**Computed values of density of states near the Fermi level, Fermi velocity and formation energy for crystals of four elements**

Below are 10 crystals of four elements with their density of states near the Fermi level, Fermi velocity and formation energy. All values are calculated, with PBE in Quantum ESPRESSO.

| crystal | structure | DOS within 0.2 eV of the Fermi level (states/eV per atom) | mean Fermi velocity (×10⁵ m/s) | formation energy (eV/atom) |
|---|---|---|---|---|
| ZrHClO | Pmm2 | 0.582 | 2.2 | -1.271 |
| TiAlWMo | F-43m | 1.069 | 2.4 | -0.122 |
| MnNiTeSe | P3m1 | 0.486 | 4.0 | -0.193 |
| NbAlSiC | R3m | 0.291 | 5.8 | -0.210 |
| LuHfNbAl | Pmm2 | 1.284 | 2.6 | -0.034 |
| ZrHfCN | P4/mmm | 0.237 | 8.4 | -1.397 |
| NbWSiC | R3m | 0.789 | 3.9 | -0.173 |
| AlCuAgRh | F-43m | 0.458 | 6.7 | -0.213 |
| TiAgRuW | P4mm | 0.575 | 3.4 | 0.035 |
| GaNiCuPd | F-43m | 0.543 | 5.5 | -0.315 |

The density of states near the Fermi level and the Fermi velocity tend to move in opposite directions, with some exceptions. I note LuHfNbAl and ZrHClO as one departure from the rule. The density of states near the Fermi level of LuHfNbAl (1.284 states/eV per atom) is higher than that of ZrHClO (0.582 states/eV per atom), and still its Fermi velocity, 2.6 ×10⁵ m/s, is higher than 2.2 ×10⁵ m/s. In this table the highest density of states near the Fermi level belongs to LuHfNbAl, with 1.284 states/eV per atom, and the lowest density of states near the Fermi level to ZrHfCN, with 0.237 states/eV per atom.

Whether all of these crystals can actually be made is not settled by calculations like these, and some exist only on paper.